**Results for films that contain selenium: ionisation energy and electron affinity**

Below, the ionisation energy and electron affinity are listed for 11 films that contain selenium. These values were obtained from calculations with PBE in VASP 6.6.1. The crystal structures had been relaxed with PBEsol before these calculations were made.

| crystal | crystal structure | film | ionisation energy (eV) | electron affinity (eV) |
|---|---|---|---|---|
| InCuSe2(11-20) | P3m1 | 8.1 Å | 5.07 | 4.35 |
| Cd3TeSeS(11-20) | P3m1 | 8.7 Å | 5.54 | 4.10 |
| Ge3TeSeS(11-20) | P3m1 | 9.9 Å | 4.62 | 4.04 |
| GeSnTeSe(11-20) | R3m | 4.2 Å | 4.63 | 3.84 |
| ZnCd2SeS2(010) | Imm2 | 6.1 Å | 5.48 | 3.82 |
| SnPb2TeSe2(010) | Imm2 | 9.3 Å | 4.18 | 3.74 |
| ZnCdTeSe(11-20) | P3m1 | 6.4 Å | 5.58 | 3.68 |
| CdPbSeS(11-20) | R3m | 8.2 Å | 4.84 | 3.55 |
| Cd2TeSe(11-20) | R3m | 4.5 Å | 5.48 | 3.54 |
| Pb5TeSeS3(11-20) | R3m | 8.6 Å | 4.64 | 3.46 |
| RbBSe3(010) | P2_1/c | 6.1 Å | 3.78 | 1.90 |

Of all crystals listed, InCuSe2(11-20) has the largest electron affinity, at 4.35 eV, and RbBSe3(010) the smallest, at 1.90 eV. When the crystals are compared by ionisation energy and by electron affinity, no clear connection between the two is found.